## Films that contain yttrium: calculated work function and surface energy

Below we give the work function and surface energy for 12 films that contain yttrium, as calculated with PBEsol in VASP.

\begin{tabular}{lrrrr}
\hline
crystal & crystal structure & film & work function (eV) & surface energy (J/m²) \\
\hline
YMgRu(010) & Cmcm & 4.5 Å & 3.5 & 1.446 \\
YScIn2N4(010) & C2/m & 5.0 Å & 3.8 & 2.246 \\
YSc2In2N5(100) & C2/m & 18.7 Å & 5.1 & 2.287 \\
YZnPt(110) & I4mm & 12.4 Å & 3.6 & 0.963 \\
YAl4N5(100) & C2/m & 4.3 Å & 5.1 & 3.266 \\
YNi(010) & Pnma & 8.2 Å & 3.5 & 1.446 \\
Y2Sc2InN5(100) & C2/m & 4.8 Å & 3.7 & 3.032 \\
YPbPS(110) & P4/mmm & 8.6 Å & 3.3 & 0.560 \\
Y2TeO2(100) & I4/mmm & 9.7 Å & 3.4 & 1.330 \\
YRh(110) & CsCl type & 7.2 Å & 3.7 & 1.467 \\
LaY(11-20) & WC type & 9.0 Å & 2.9 & 0.976 \\
YCu(110) & CsCl type & 12.1 Å & 3.3 & 1.201 \\
\hline
\end{tabular}

Averaged over the 4 crystals that contain nitrogen, the work function is 4.4 eV. The other crystals give a mean of 3.4 eV. A larger work function mostly goes with a higher surface energy in this set. The trend does not hold for YZnPt(110) and Y2TeO2(100). Although the work function of YZnPt(110) is larger (3.6 eV against 3.4 eV), its surface energy is lower (0.963 J/m² against 1.330 J/m²).